This table holds Poisson's ratio, longitudinal speed of sound and transverse speed of sound of 16 crystals of three elements. None of it is measured. I calculated everything with PBEsol in the unnamed plane-wave code.

| crystal | Poisson's ratio | longitudinal speed of sound (km/s) | transverse speed of sound (km/s) |
|---|---|---|---|
| CsAg2I3 (Cmcm) | 0.30 | 1.880 | 1.01 |
| Li2GeSe3 (Cm) | 0.37 | 2.860 | 1.31 |
| Pb5Br8Cl2 (P4/n) | 0.32 | 2.783 | 1.42 |
| MgAu2P (Cmcm) | 0.36 | 3.227 | 1.50 |
| CdPb3Te4 (Pm-3m) | 0.28 | 3.108 | 1.72 |
| CaPb3F8 (Pm-3m) | 0.34 | 4.040 | 1.97 |
| La2BrCl5 (Pm) | 0.28 | 3.761 | 2.09 |
| Lu4SO5 (C2) | 0.33 | 4.398 | 2.22 |
| Ba3GaO5 (I4/mcm) | 0.31 | 4.404 | 2.32 |
| Ni3Sn2P2 (R-3m) | 0.34 | 4.825 | 2.37 |
| SrGa2Ir3 (P6/mmm) | 0.29 | 4.638 | 2.50 |
| NiPd2Sn (P4/mmm) | 0.32 | 5.021 | 2.57 |
| Sr3Si2P4 (C2/c) | 0.23 | 5.374 | 3.18 |
| ScNiSb (half-Heusler) | 0.24 | 5.590 | 3.28 |
| Ce3ZrO8 (C2/m) | 0.32 | 6.703 | 3.46 |
| Al2RhRu (P4/mmm) | 0.26 | 6.828 | 3.88 |

The transverse speed of sound is highest for Al2RhRu, with 3.88 km/s, and lowest for CsAg2I3, with 1.01 km/s. Crystals with a higher transverse speed of sound mostly have a higher longitudinal speed of sound too. Compare Pb5Br8Cl2 and Li2GeSe3. The transverse speed of sound of Pb5Br8Cl2 is higher (1.42 km/s against 1.31 km/s), but its longitudinal speed of sound, 2.783 km/s, is lower than that of Li2GeSe3, 2.860 km/s. I split the table: 3 crystals contain lead, with a mean transverse speed of sound of 1.70 km/s. The rest have a mean of 2.44 km/s.